**Crystals of space group P422 that contain tellurium: lattice parameter c and elastic constant C33**

Using PET-OMat-S in UPET 0.3.1, I worked out the lattice parameter c and elastic constant C33 for 6 crystals of space group P422 that contain tellurium, and these calculated values make up the table below. The column for mean atomic mass follows from the formula alone and did not need any calculation.

| crystal | c (Å) | C33 (GPa) | mean atomic mass (u) |
|---|---|---|---|
| TaNbTe8 | 6.655 | 85 | 129.47 |
| TiWTe8 | 6.722 | 76 | 125.25 |
| HfWTe8 | 6.870 | 63 | 138.31 |
| ZrWTe8 | 6.901 | 63 | 129.59 |
| ZrMoTe8 | 6.961 | 60 | 120.80 |
| WSnTe8 | 8.008 | 31 | 132.33 |

Crystals whose lattice parameter c is larger mostly turn out to have a lower elastic constant C33. TaNbTe8 comes out with the highest elastic constant C33 in the table, 85 GPa, whilst WSnTe8 has the lowest elastic constant C33, 31 GPa.